# Computed density of states near the Fermi level and Fermi velocity for a set of crystals of three elements

This table contains 10 crystals of three elements. Their density of states near the Fermi level and Fermi velocity were not taken from experiment but calculated with PBE in FLEUR MaX-R8.1. The crystal structures used here had been relaxed beforehand with PBEsol. The mean atomic mass listed in the table follows from the formula of each crystal rather than from the computed results.

```
crystal           DOS within 0.2 eV of the Fermi level (states/eV per atom)  mean Fermi velocity (×10⁵ m/s)  mean atomic mass (u)
CrMoN2 (Pmm2)                                                         0.617                             3.6                    44
MoSiC (I4mm)                                                          0.406                             4.8                    45
TiCo2Ag (P4/mmm)                                                      0.628                             2.4                    68
Al2CuIr (P4/mmm)                                                      0.369                             6.9                    77
TiWC2 (R-3m)                                                          0.314                             6.0                    64
CoNi2Rh (C2/m)                                                        1.205                             3.0                    70
ZrVC2 (P-6m2)                                                         0.353                             4.1                    42
Co2NiCu (Pmm2)                                                        1.006                             2.7                    60
Ti2SiC (Pmm2)                                                         0.570                             2.4                    34
Co2PtRh (R-3m)                                                        1.241                             3.4                   104
```

- Crystals with a higher density of states near the Fermi level tend to have a lower Fermi velocity.
- One deviation is found for Co2PtRh and Ti2SiC. The density of states near the Fermi level is 1.241 states/eV per atom for Co2PtRh and 0.570 states/eV per atom for Ti2SiC, while the Fermi velocity is 3.4 ×10⁵ m/s and 2.4 ×10⁵ m/s, so the Fermi velocity of Co2PtRh is higher despite its higher density of states near the Fermi level.
- The density of states near the Fermi level ranges from 0.314 states/eV per atom for TiWC2 to 1.241 states/eV per atom for Co2PtRh.
- A mean density of states near the Fermi level of 1.020 states/eV per atom is obtained for the 4 crystals that contain cobalt, compared with 0.438 states/eV per atom for the others.